### Computed minimum direct gaps across crystals that contain titanium

This table brings together the minimum direct gaps of 8 crystals that contain titanium. The numbers come from calculations with LDA+U in VASP 6.6.1. Before these calculations, all structures had been relaxed with PBEsol. Mean atomic masses are included for reference. They come from the formulas, not from the calculations.

\begin{tabular}{lrrr}
\hline
crystal & structure & minimum direct gap (eV) & mean atomic mass (u) \\
\hline
ZrTiS4 & P-4m2 & 0.5 & 45 \\
ZrTiPb2O6 & P4/mmm & 2.2 & 65 \\
ZrTiMn2O6 & R3 & 2.5 & 34 \\
Ba2ZrTiO6 & P4/mmm & 2.5 & 51 \\
Ca2ZrTiO6 & P4/mmm & 2.7 & 32 \\
ZrTiPb2O6 & P4mm & 2.8 & 65 \\
ZrTiPb2O6 & R3m & 2.8 & 65 \\
MgTi2O5 & Cmcm & 3.5 & 25 \\
\hline
\end{tabular}

Among these crystals, MgTi2O5 has the largest minimum direct gap, at 3.5 eV, while ZrTiS4 has the smallest minimum direct gap, at 0.5 eV. The minimum direct gap does not follow the mean atomic mass in any obvious way here.

Whether all of these crystals can be made is not something calculations of this kind can answer. Some exist only on paper.